This table covers 9 crystals of four elements. For each one it gives the minimum optical phonon frequency, maximum zone-centre phonon frequency without LO shift, formation energy and mean nearest-neighbour distance. We calculated these with PET-OMat-S, using UPET.

```
crystal	structure	min. optical phonon at Γ (cm⁻¹)	max. phonon at Γ, no LO shift (cm⁻¹)	formation energy (eV/atom)	mean nearest-neighbour distance (Å)
TaCo2Ru2W	Imm2	-99.5	351.04	0.0110	2.5552
AlAuPbAs2	Pmmm	-69.0	266.35	0.1489	2.7160
ZrTi2MoSi4	Pmm2	44.2	387.70	-0.4246	2.5855
TiCdSbN	P3m1	55.2	766.35	-0.0548	2.1653
Al3Ga2SbAs4	I-4m2	55.5	366.06	-0.3362	2.5141
BaTiTe2H2	Pmm2	62.6	1291.54	-0.6430	2.3620
Ti2CoNiSi2	Pmn2_1	139.8	425.37	-0.8153	2.3917
Co2Ni2Si7Ge	Fmm2	145.5	382.77	-0.3827	2.3192
MnFeCo3Ni3	Pmm2	149.7	279.45	-0.0350	2.4793
```

AlAuPbAs2 has the highest formation energy in the table, at 0.1489 eV/atom. Ti2CoNiSi2 has the lowest formation energy, at −0.8153 eV/atom. In most cases, a higher maximum zone-centre phonon frequency without LO shift goes with a lower formation energy. There may be exceptions.

The trend does not hold for TiCdSbN and ZrTi2MoSi4. TiCdSbN has a maximum zone-centre phonon frequency without LO shift of 766.35 cm⁻¹ and ZrTi2MoSi4 one of 387.70 cm⁻¹. Still, the formation energy of TiCdSbN is higher: −0.0548 eV/atom against −0.4246 eV/atom. The 3 crystals that contain silicon have a mean formation energy of −0.5409 eV/atom. For the rest, the mean is −0.1515 eV/atom. We write imaginary phonon frequencies as negative numbers in the table. Such a frequency means that the structure is not stable in this form.